Calculated maximum shift of a host atom and defect formation energy: oxygen interstitials

Here you find 13 oxygen interstitials. For each of them, the maximum shift of a host atom and defect formation energy were calculated with PBE in VASP, and the table shows the results.

```
crystal    crystal structure                            defect  max. shift of a host atom (Å)  defect formation energy (eV)
Mg14HfSn                Amm2  O interstitial, cell of 33 atoms                            0.1                          -4.3
Al                       fcc  O interstitial, cell of 28 atoms                            0.1                          -3.4
Fe                    I4/mmm  O interstitial, cell of 33 atoms                            0.2                          -0.2
In                       fcc  O interstitial, cell of 28 atoms                            0.2                          -1.8
MnZn3             Cu3Au type  O interstitial, cell of 33 atoms                            0.2                          -1.2
Al2SiO5                 Pnnm  O interstitial, cell of 33 atoms                            0.3                           2.2
VAlAg2O4               P-3m1  O interstitial, cell of 33 atoms                            0.3                           0.0
ScN                rock salt  O interstitial, cell of 33 atoms                            0.4                           1.3
SrHfO3      cubic perovskite  O interstitial, cell of 41 atoms                            0.4                           2.1
Si3Ge3N8                  R3  O interstitial, cell of 29 atoms                            0.5                           0.8
Ir2RuWO8                Cmmm  O interstitial, cell of 25 atoms                            0.7                           3.0
CsLiSO4                 P6_3  O interstitial, cell of 29 atoms                            0.8                           1.9
Ba2ZrTiO6              Fm-3m  O interstitial, cell of 31 atoms                            0.8                           1.5
```

On the whole, the defect formation energy rises with the maximum shift of a host atom: where the maximum shift of a host atom is larger, the defect formation energy is mostly higher too. One exception is the O interstitial in Si3Ge3N8, whose maximum shift of a host atom of 0.5 Å is larger than the 0.3 Å of the O interstitial in Al2SiO5, whilst its defect formation energy, 0.8 eV, is lower than 2.2 eV. Averaged over the 6 crystals that contain oxygen, the defect formation energy comes to 1.8 eV. The other crystals average -1.3 eV. The highest defect formation energy in the table belongs to the O interstitial in Ir2RuWO8 and the lowest defect formation energy to the O interstitial in Mg14HfSn. The defects are neutral, and their energies are given for atoms exchanged with the pure elements.